Table of density and lattice parameter a for crystals of space group P4/nmm that contain nitrogen

I ran SevenNet-0 calculations in SevenNet for 6 crystals of space group P4/nmm that contain nitrogen, and the table gives the density and lattice parameter a that came out of them. The mean atomic mass is given by the formula and does not depend on the calculations.

| crystal | density (g/cm³) | mean atomic mass (u) | a (Å) |
|---|---|---|---|
| La2BiN | 7.40 | 125.2 | 4.85 |
| La2AsN | 6.13 | 91.7 | 4.65 |
| La2PN | 5.63 | 80.7 | 4.61 |
| YInN2 | 6.90 | 57.9 | 3.43 |
| Sc4AlGaN6 | 4.64 | 30.0 | 3.13 |
| ScAlN2 | 4.10 | 25.0 | 3.09 |

In this table the lattice parameters a follow the mean atomic masses step by step: each crystal holds the same place in both orderings.